We calculated the density, bulk modulus, Poisson's ratio and volume per atom of 11 crystals that contain zirconium with SevenNet-l3i5+D3(BJ), using SevenNet 0.13.0, and the results are collected in the table.

| crystal | density (g/cm³) | bulk modulus (GPa) | Poisson's ratio | volume per atom (Å³) |
|---|---|---|---|---|
| Zr2GeO6 (P-3m1) | 6.116 | 239 | 0.37 | 10.6 |
| ZrHfSiGeO8 (Pm) | 6.428 | 227 | 0.29 | 10.7 |
| ZrHfO4 (P2_1/c) | 7.187 | 210 | 0.31 | 12.9 |
| ZrGeO4 (I4_1/amd) | 5.250 | 200 | 0.32 | 12.0 |
| ZrHfO4 (I4_1/a) | 8.193 | 178 | 0.35 | 11.3 |
| KZr2AlO6 (Pmmm) | 3.899 | 150 | 0.39 | 14.7 |
| Sr2ZrTiO6 (Amm2) | 5.037 | 134 | 0.37 | 13.5 |
| ZrHf3N4Cl4 (Cm) | 6.729 | 59 | 0.30 | 17.0 |
| Zr2Se3S (Cm) | 5.184 | 38 | 0.27 | 24.1 |
| Na3ZrF8 (Cmcm) | 2.762 | 30 | 0.30 | 15.6 |
| ZrPbBr6 (P312) | 4.697 | 10 | 0.34 | 34.4 |

On the whole, crystals with a larger volume per atom have a lower bulk modulus, though there are exceptions. One exception is ZrHfO4 (P2_1/c) compared with ZrHfO4 (I4_1/a). Although the volume per atom of ZrHfO4 (P2_1/c) is larger, at 12.9 Å³ against 11.3 Å³, its bulk modulus of 210 GPa is higher than the 178 GPa of ZrHfO4 (I4_1/a).